The table below lists the density, maximum zone-centre phonon frequency without LO shift, elastic constant C44 and elastic constant C13 of 13 crystals that contain zirconium, all calculated with MACE-MPA-0 in MACE 0.3.16.

```
crystal             density (g/cm³)  max. phonon at Γ, no LO shift (cm⁻¹)  C44 (GPa)  C13 (GPa)
Zr2V3Ni (R-3m)                6.786                                 190.2       38.3         87
Zr2CoAuSn2 (R3m)              8.859                                 231.5       59.4         82
Zr3HfS8 (P4/mmm)              4.807                                 291.2        0.9         71
ZrNiSi2 (P4/mmm)              5.986                                 309.0       75.4        130
ZrMoSiN (R3m)                 6.632                                 355.9       45.9         87
CaZrSeO2 (P4/mmm)             4.212                                 423.1       25.2         35
Zr2HfNbN4 (R3m)               8.979                                 483.1      148.4        211
ZrHf2Nb2N5 (R-3m)            10.178                                 494.7      155.7        235
Zr2HfCN2 (I4/mmm)             9.055                                 554.3      144.8        127
Zr3NbC2N2 (R-3m)              7.139                                 574.3      182.2        192
Zr2Hf2GeO10 (R-3m)            7.916                                 607.8      165.2        198
ZrHfNb2N4 (P3m1)              9.390                                 620.9      165.5        206
NaZr2BiO6 (R3)                5.957                                 734.6       51.3         61
```

- ZrHf2Nb2N5 stands out with the highest elastic constant C13 in the table (235 GPa), and CaZrSeO2 has the lowest elastic constant C13 (35 GPa).
- Crystals with a higher elastic constant C44 mostly have a higher elastic constant C13 as well, though the trend is not strict.
- Compare Zr3NbC2N2 with Zr2HfNbN4: the elastic constant C44 is higher for Zr3NbC2N2 (182.2 GPa against 148.4 GPa), while the elastic constant C13 is lower (192 GPa against 211 GPa).
- For the 4 entries that contain niobium, the mean elastic constant C13 comes to 211 GPa, while the remaining crystals average 98 GPa.